We calculated the densities of states near the Fermi level for 7 crystals that contain beryllium and collected the results in the table below. The method was PBE+D3(BJ), and the program was GPAW. All structures had been relaxed with PBEsol before we ran the calculations described here. Note for beginners: the mean atomic mass was obtained from the chemical formula alone, not from the calculations.

```
crystal     structure  mean atomic mass (u)  DOS within 0.2 eV of the Fermi level (states/eV per atom)
BeAlB    half-Heusler                  15.6                                                       0.03
BeGeAs2          P3m1                  57.9                                                       0.06
Be2Ge    antifluorite                  30.2                                                       0.08
BeGeSb2          P3m1                  81.3                                                       0.15
BeGeBi2          P3m1                 124.9                                                       0.18
BeHgS2         P4/mmm                  68.4                                                       0.25
ZnBeHg2          P2_1                 118.9                                                       0.27
```

The density of states near the Fermi level was highest for ZnBeHg2 at 0.27 states/eV per atom and lowest for BeAlB at 0.03 states/eV per atom. When we sorted the crystals by density of states near the Fermi level, the mean atomic mass mostly rose along with it: where the density of states near the Fermi level was higher, the mean atomic mass was usually higher too. The trend breaks for Be2Ge and BeGeAs2. Although the density of states near the Fermi level of Be2Ge is higher (0.08 states/eV per atom, compared with 0.06 states/eV per atom for BeGeAs2), the mean atomic mass of Be2Ge is lower (30.2 u, compared with 57.9 u). The density of states near the Fermi level increased steadily along the series BeGeAs2 0.06 states/eV per atom, BeGeSb2 0.15 states/eV per atom, BeGeBi2 0.18 states/eV per atom, where one element went down its group of the periodic table.